**Calculated Fermi velocity and mean nearest-neighbour distance for crystals that contain lanthanum**

In this section we compare 6 crystals that contain lanthanum. With PBE+D3 in VASP, we calculate their Fermi velocity and mean nearest-neighbour distance, which the table lists.

\begin{tabular}{lrr}
\hline
crystal & mean Fermi velocity (×10⁵ m/s) & mean nearest-neighbour distance (Å) \\
\hline
LaMg (CsCl type) & 3.73 & 3.3796 \\
LaHg (CsCl type) & 3.38 & 3.3415 \\
LaAg (CsCl type) & 4.45 & 3.2866 \\
LaTe (rock salt) & 6.36 & 3.2159 \\
LaZn (CsCl type) & 4.29 & 3.2101 \\
LaS (rock salt) & 7.09 & 2.9136 \\
\hline
\end{tabular}

The mean nearest-neighbour distance and the Fermi velocity mostly move in opposite directions: a larger mean nearest-neighbour distance usually comes with a lower Fermi velocity. The trend breaks for LaMg and LaHg. Although the mean nearest-neighbour distance of LaMg is larger (3.3796 Å, compared with 3.3415 Å for LaHg), the Fermi velocity of LaMg is higher (3.73 ×10⁵ m/s, compared with 3.38 ×10⁵ m/s).